## Crystals that contain arsenic: densities of states near the Fermi level

We calculated the densities of states near the Fermi level for 9 crystals that contain arsenic, using LDA in SIESTA, and collected the results in the table that follows. All crystal structures had been relaxed with r2SCAN before these calculations were run. We didn't calculate the mean atomic mass. You can read it off the chemical formula.

\begin{tabular}{lrrr}
\hline
crystal & structure & DOS within 0.2 eV of the Fermi level (states/eV per atom) & mean atomic mass (u) \\
\hline
In3B2Sb3As2 & R3m & 0.22 & 88.1 \\
TaNb3As2P2 & C2 & 0.15 & 83.9 \\
SrPd2BiAs & I4mm & 0.42 & 116.9 \\
Al2GaAsN2 & Cm & 0.06 & 37.8 \\
BaCu4As2 & R-3m & 0.25 & 77.3 \\
ZrHf3AsC3 & Pmmm & 0.23 & 92.2 \\
Nb2Cd3As4 & P-43m & 0.71 & 91.4 \\
SnAs2Te4 & I-4m2 & 0.60 & 111.3 \\
KSn2As2 & R-3m & 0.35 & 85.3 \\
\hline
\end{tabular}

Nb2Cd3As4 comes out with the highest density of states near the Fermi level in the table, 0.71 states/eV per atom, while Al2GaAsN2 has the lowest, 0.06 states/eV per atom. Looking across the table, a higher density of states near the Fermi level tends to come with a higher mean atomic mass. Compare BaCu4As2 with In3B2Sb3As2. The density of states near the Fermi level is higher for BaCu4As2 (0.25 states/eV per atom against 0.22 states/eV per atom), but the mean atomic mass of BaCu4As2 is lower (77.3 u against 88.1 u).